Distance to the site's neighbours and change in volume per atom for a set of point defects in crystals that contain hafnium

Calculations with PET-OMat-S in UPET 0.3.1 provided the distance to the site's neighbours and change in volume per atom of the 8 point defects in crystals that contain hafnium in the table.

| crystal | crystal structure | defect | mean distance to neighbours (Å) | change in volume (%) |
|---|---|---|---|---|
| HfNiSi2 | Pmn2_1 | 25% Al | 2.628 | 5.656 |
| ZrHfN2 | P4/nmm | P-doped, cell of 32 atoms | 2.437 | 3.438 |
| HfO2 | P2_1/c | Br-doped, cell of 24 atoms | 2.561 | 3.313 |
| HfSiC2 | P6_3mc | 6.25% As, +0.8% biaxial strain in the (0001) plane | 2.456 | 2.330 |
| HfTiN2 | P4/nmm | 25% C | 2.245 | 1.773 |
| HfTiO4 | Cm | 6.25% N | 2.020 | 0.576 |
| Hf2CrN3 | P-3m1 | 12.5% Zr | 2.276 | 0.337 |
| ZrHfCN | R3m | 25% W | 2.277 | -2.517 |

With 5.656 %, the change in volume per atom of HfNiSi2 with 25% Al is the largest in the set. With -2.517 %, that of ZrHfCN with 25% W is the smallest. For most pairs of crystals in the table, the one with the larger change in volume per atom also has the larger distance to the site's neighbours. An exception is HfTiN2 with 25% C: its change in volume per atom is larger than that of ZrHfCN with 25% W (1.773 % against -2.517 %), yet its distance to the site's neighbours is smaller (2.245 Å against 2.277 Å).